We calculated the volume per atom, bulk modulus, density and Young's modulus of 7 crystals that contain gold with RPBE, running SIESTA, and the values are set out in the table below.

```
crystal      structure  volume per atom (Å³)  bulk modulus (GPa)  density (g/cm³)  Young's modulus (GPa)
AgAu3       Cu3Au type                18.872               100.3            15.37                  58.33
NaAuHg           P-6m2                22.771                36.5            10.22                  35.46
BaAuBi        P6_3/mmc                35.147                36.9             8.56                  51.91
Ba2AgAuBi2       P-3m1                35.368                34.3             7.80                  51.16
Ba2AgAuBi2       P-6m2                35.419                34.1             7.79                  51.14
CoAu            P4/mmm                15.235               146.6            13.95                 100.81
AgAu            P4/mmm                18.868                90.9            13.41                  67.11
```

Among the crystals of the table, Ba2AgAuBi2 (P-6m2) had the largest volume per atom, at 35.419 Å³, and CoAu the smallest, at 15.235 Å³. Crystals with a larger volume per atom tended to have a lower bulk modulus. An exception was found in AgAu3 and AgAu. Although the volume per atom was larger for AgAu3 (18.872 Å³) than for AgAu (18.868 Å³), the bulk modulus of AgAu3 was higher: 100.3 GPa against 90.9 GPa. The mean volume per atom was 35.311 Å³ for the 3 crystals that contain bismuth and 18.936 Å³ for the others.